### Calculated formation energy, band gap, effective hole mass and effective electron mass of crystals that contain fluorine

Here you'll find 8 crystals that contain fluorine. For each, the formation energy, band gap, effective hole mass and effective electron mass were calculated with LDA in GPAW 26.7.0.

| crystal | structure | formation energy (eV/atom) | band gap (eV) | hole mass (mₑ) | electron mass (mₑ) |
|---|---|---|---|---|---|
| KGaF4 | I-4m2 | -2.7715 | 5.27 | 3.3 | 0.6 |
| CsGaF4 | I-4m2 | -2.7710 | 5.68 | 4.9 | 0.6 |
| GaTlF4 | I-4m2 | -2.3259 | 3.28 | 1.0 | 0.5 |
| ZnHgF4 | Cmmm | -2.0012 | 1.22 | 2.3 | 0.4 |
| BaCuTeF | P4/nmm | -2.0162 | 0.77 | 0.5 | 0.3 |
| BiTeF | P6_3mc | -1.1699 | 0.75 | 0.4 | 0.3 |
| BaAgTeF | P4/nmm | -2.0499 | 1.53 | 0.4 | 0.2 |
| SrAgTeF | P4/nmm | -2.0410 | 1.33 | 0.4 | 0.2 |

The formation energy and the band gap mostly move in opposite directions, so a higher formation energy usually means a smaller band gap. CsGaF4 and KGaF4 go against the trend. With -2.7710 eV/atom against -2.7715 eV/atom, CsGaF4 has the higher formation energy, yet its band gap of 5.68 eV is larger than the 5.27 eV of KGaF4.

With LDA, calculated band gaps usually come out smaller than the measured values. Some of these crystals exist only on paper, and calculations of this kind can't say whether all of them can be made.